# Computed bulk modulus, Grüneisen parameter and lattice parameter a for a set of crystals of the CsCl type

For 11 crystals of the CsCl type, the bulk modulus, Grüneisen parameter and lattice parameter a were calculated with PET-OMAD-S in UPET 0.3.1. The values are given below.

```
crystal  bulk modulus (GPa)  Grüneisen parameter at 300 K  a (Å)
InRh                  157.4                         2.361   3.19
TaW                   232.3                         1.962   3.21
TiRu                  206.1                         1.793   3.04
AlIr                  227.1                         2.066   2.99
LiTl                   31.8                         1.807   3.42
GaRh                  187.9                         2.456   2.99
VMo                   215.0                         1.630   3.04
LuMg                   47.2                         1.286   3.66
MgAg                   67.0                         2.090   3.28
ScIr                  164.0                         1.770   3.19
InNi                  125.7                         2.751   3.10
```

Bulk modulus: maximum for TaW (232.3 GPa), minimum for LiTl (31.8 GPa). As a rule, the bulk modulus falls as the lattice parameter a rises in this table. TaW and GaRh run against this. TaW has the larger lattice parameter a (3.21 Å against 2.99 Å), but its bulk modulus, 232.3 GPa, is higher than the 187.9 GPa of GaRh.